This table covers 10 films that contain cobalt. The work function and mean nearest-neighbour distance shown for each were calculated with PBEsol, with Quantum ESPRESSO as the code.

| crystal | crystal structure | film | work function (eV) | mean nearest-neighbour distance (Å) |
|---|---|---|---|---|
| LiCoSeO(11-20) | R3m | 6.3 Å | 4.1 | 1.950 |
| MnCoAs(100) | P4/nmm | 9.0 Å | 4.6 | 2.357 |
| AlCo(001) | P2_13 | 11.4 Å | 4.6 | 2.359 |
| CoPdGe2(100) | Pmn2_1 | 5.1 Å | 4.6 | 2.344 |
| HfCoNiSi2(100) | I-4m2 | 5.5 Å | 4.7 | 2.310 |
| Co3Pd(100) | Imm2 | 3.9 Å | 4.7 | 2.349 |
| ZnCo2Sn(110) | P4/mmm | 6.4 Å | 4.7 | 2.489 |
| FeCoNi(010) | Imm2 | 8.8 Å | 4.8 | 2.435 |
| Co2Rh2Ru(110) | I4/mmm | 7.5 Å | 5.0 | 2.431 |
| Co2Pt(001) | – | 10 Å, Pt at the surface | 5.5 | 2.445 |

Broadly speaking, the crystals whose mean nearest-neighbour distance is larger are also the ones whose work function is larger. For MnCoAs(100) against HfCoNiSi2(100) it works the other way: the larger mean nearest-neighbour distance belongs to MnCoAs(100) (2.357 Å against 2.310 Å), but the work function of MnCoAs(100) is smaller (4.6 eV against 4.7 eV). ZnCo2Sn(110) is another exception: its mean nearest-neighbour distance is larger than that of Co2Rh2Ru(110) (2.489 Å against 2.431 Å), yet its work function is smaller (4.7 eV against 5.0 eV). For the mean nearest-neighbour distance, the range runs from 1.950 Å for LiCoSeO(11-20) up to 2.489 Å for ZnCo2Sn(110).